### Surface energy, electron affinity and minimum direct gap across films that contain aluminium

The table lists the surface energy, electron affinity and minimum direct gap of 12 films that contain aluminium, all calculated with PBE in VASP.

```
crystal            crystal structure    film  surface energy (J/m²)  electron affinity (eV)  minimum direct gap (eV)
Al2O3(0001)                     R-3c  13.1 Å                  1.545                    1.75                     4.74
AlIn2As3(11-20)                 P3m1   8.5 Å                  0.470                    4.00                     1.07
Al4C3(10-11)                    R-3m  11.5 Å                  1.458                    2.78                     1.63
Al3AsP2(100)                   I-4m2   3.9 Å                  0.653                    3.73                     2.18
Al6As5P(010)                      Cm  12.1 Å                  0.716                    4.31                     1.55
AlGaInSb3(11-20)                P3m1   6.7 Å                  0.442                    4.51                     0.51
AlGa2AsP2(11-20)                P3m1   5.9 Å                  0.760                    4.89                     0.62
Al3InP4(11-20)                  P3m1   4.0 Å                  0.585                    3.71                     2.32
AlGa5As6(010)                     Cm   6.1 Å                  0.599                    4.75                     0.63
AlIn2SbAs2(100)                 Imm2   6.5 Å                  0.483                    4.53                     0.71
ScAlN2(110)                   P4/mmm   4.3 Å                  1.022                    2.53                     1.00
Al3GaIn2N6(10-10)               P31m   4.9 Å                  1.639                    4.23                     0.73
```

At the top of the range in minimum direct gap stands Al2O3(0001) with 4.74 eV. At the bottom stands AlGaInSb3(11-20) with 0.51 eV. Crystals with a larger electron affinity tend to have a smaller minimum direct gap. One exception involves Al3AsP2(100) and ScAlN2(110). Although Al3AsP2(100) has the larger electron affinity, with 3.73 eV against 2.53 eV, its minimum direct gap of 2.18 eV is larger than that of ScAlN2(110), 1.00 eV. A mean minimum direct gap of 0.62 eV characterizes the 4 crystals that contain gallium, while the remaining crystals average 1.90 eV.